### Point defects in crystals that contain tellurium, computed maximum gap near the Fermi level and outward shift of the neighbours

The following table contains the maximum gap near the Fermi level and outward shift of the neighbours of 8 point defects in crystals that contain tellurium. All values are calculated, using PBE+D3(BJ) in CP2K.

<table>
<tr><th>crystal</th><th>crystal structure</th><th>defect</th><th>max. gap near the Fermi level (eV)</th><th>mean outward shift of neighbours (Å)</th></tr>
<tr><td>Sb2Te2Se</td><td>R3m</td><td>Sb-on-Te antisite (3-fold site), cell of 35 atoms</td><td>0.3</td><td>−0.12</td></tr>
<tr><td>AlInHgTe4</td><td>I-4</td><td>Al-on-In antisite, cell of 35 atoms</td><td>1.2</td><td>−0.18</td></tr>
<tr><td>GeSb2Te2S2</td><td>–</td><td>Te-on-S antisite (3-fold site), sheet, cell of 28 atoms</td><td>0.3</td><td>0.12</td></tr>
<tr><td>In2CdTe4</td><td>I-4</td><td>In-on-Cd antisite, cell of 35 atoms</td><td>0.7</td><td>0.01</td></tr>
<tr><td>Sb4Te3Se3</td><td>P2/m</td><td>Te vacancy (3-fold site), cell of 29 atoms</td><td>0.3</td><td>−0.15</td></tr>
<tr><td>Cs3TeF</td><td>Pm-3m</td><td>Te vacancy, cell of 34 atoms</td><td>1.5</td><td>0.07</td></tr>
<tr><td>ZnCd2HgTe4</td><td>I-4</td><td>Hg-on-Cd antisite (site 1 of 2), cell of 40 atoms</td><td>0.3</td><td>0.02</td></tr>
<tr><td>LiSbTe2</td><td>R-3m</td><td>Sb-on-Te antisite, −1% biaxial strain in the (0001) plane, cell of 28 atoms</td><td>0.6</td><td>0.00</td></tr>
</table>

Averaged over the 4 crystals that contain antimony, the maximum gap near the Fermi level is 0.4 eV. For the others the average is 0.9 eV. Comparing the outward shift of the neighbours with the maximum gap near the Fermi level across the table reveals no clear pattern.